Here we have 16 point defects in crystals that contain hafnium, and for each one the change in volume per atom and distance to the site's neighbours were calculated with PBE+D3(BJ), using VASP.

```
crystal      crystal structure                                           defect  change in volume (%)  mean distance to neighbours (Å)
ZrHfSe4                 P2_1/m                                          12.5% P                -3.459                             2.56
Zr2HfSe6                 P-3m1                                           25% Nb                -2.524                             2.64
ZrHf2Te3Se3                 Cm                                         11.1% As                -2.292                             2.64
HfPtSe3S                  P3m1                        P-doped, cell of 24 atoms                -2.051                             2.36
Hf2TiSe3S3                P3m1                                          8.33% P                -1.049                             2.55
HfSnSe2S2                   Pm                       La-doped, cell of 24 atoms                -0.851                             3.00
Hf3Te2Se4                P-3m1                       Br-doped, cell of 36 atoms                -0.565                             2.75
HfSe2                CdI2 type  5.56% P, −1% biaxial strain in the (0001) plane                -0.346                             2.52
ZrHf2Se6                 P-3m1                       In-doped, cell of 36 atoms                -0.302                             2.74
Hf2SnS6                  P-3m1                       Br-doped, cell of 36 atoms                 0.450                             2.77
HfSn3S8                   P2/m                                         6.25% As                 0.658                             2.74
HfPt2Te3Se3               P3m1                       La-doped, cell of 36 atoms                 1.515                             3.05
Hf4TiSe10                 C2/m                                         12.5% Bi                 1.629                             2.85
HfSeS                    P-3m1                       Bi-doped, cell of 36 atoms                 1.754                             2.86
ZrHfS4                   P-3m1                        I-doped, cell of 36 atoms                 2.083                             2.97
HfTiS4                   P-3m1                       Bi-doped, cell of 24 atoms                 2.936                             2.96
```

Looking across the table, a larger distance to the site's neighbours tends to come with a larger change in volume per atom. Compare La-doped HfSnSe2S2 with HfSn3S8 with 6.25% As. The distance to the site's neighbours is larger for La-doped HfSnSe2S2 (3.00 Å against 2.74 Å), but the change in volume per atom of La-doped HfSnSe2S2 is smaller (-0.851 % against 0.658 %).